This table covers 9 crystals of two elements. For each of them it gives the formation energy and minimum direct gap. The values come from r2SCAN calculations run in GPAW 26.7.0.

```
crystal    structure  formation energy (eV/atom)  minimum direct gap (eV)
NaS            P-62m                     -1.0236                     2.04
Ge7C5             R3                      0.5431                     0.91
NaBr       rock salt                     -1.9064                     4.98
SiSn        wurtzite                      0.1539                     0.46
CdSb            Pbca                     -0.0997                     0.58
GaP             R-3m                     -0.3593                     1.57
SnO2          P3_121                     -1.4747                     2.40
ZnO      zinc blende                     -1.6234                     1.14
ZrO2          Pca2_1                     -3.7512                     4.51
```

The minimum direct gap and the formation energy tend to move in opposite directions. This holds for most entries. An exception appears with NaS and ZnO. With 2.04 eV, NaS has the larger minimum direct gap, while ZnO has 1.14 eV. The formation energy of NaS, -1.0236 eV/atom, is higher than the -1.6234 eV/atom of ZnO. The minimum direct gap ranges from 0.46 eV for SiSn to 4.98 eV for NaBr.